# Calculated density of states near the Fermi level and work function of films with (10-10) faces that contain sulfur

Here we collect 11 films with (10-10) faces that contain sulfur. For each one the table gives the density of states near the Fermi level and work function, calculated with PBEsol using Quantum ESPRESSO.

```
crystal           crystal structure                    film  DOS within 0.2 eV of the Fermi level (states/eV per atom)  work function (eV)
Pt2TeS(10-10)                     –   7 Å, S at the surface                                                      0.619                 5.5
Pd3Te4S2(10-10)                   –  10 Å, S at the surface                                                      0.473                 5.5
BaMoS3(10-10)              P6_3/mmc                   5.8 Å                                                      0.496                 3.6
LiTiS2(10-10)                 P-3m1                  11.7 Å                                                      0.366                 4.6
Cr3Te2S(10-10)                    –  10 Å, S at the surface                                                      0.642                 4.6
NiS(10-10)                NiAs type                  11.8 Å                                                      0.673                 5.4
Fe3Se2S(10-10)                    –  10 Å, S at the surface                                                      1.176                 5.2
MnCoS2(10-10)                 P-3m1                  11.3 Å                                                      0.632                 5.1
TiS(10-10)                NiAs type                   5.6 Å                                                      0.653                 3.9
Ba2TiNbS6(10-10)              P-3m1                  17.5 Å                                                      0.108                 3.7
Hf2S(10-10)                P6_3/mmc                   5.8 Å                                                      1.214                 4.0
```

The highest density of states near the Fermi level in the table belongs to Hf2S(10-10) (1.214 states/eV per atom). The lowest density of states near the Fermi level belongs to Ba2TiNbS6(10-10) (0.108 states/eV per atom). Knowing the density of states near the Fermi level of one of these crystals tells you little about its work function. Averaged over the 3 crystals that contain titanium, the density of states near the Fermi level is 0.376 states/eV per atom, compared with 0.741 states/eV per atom for the rest.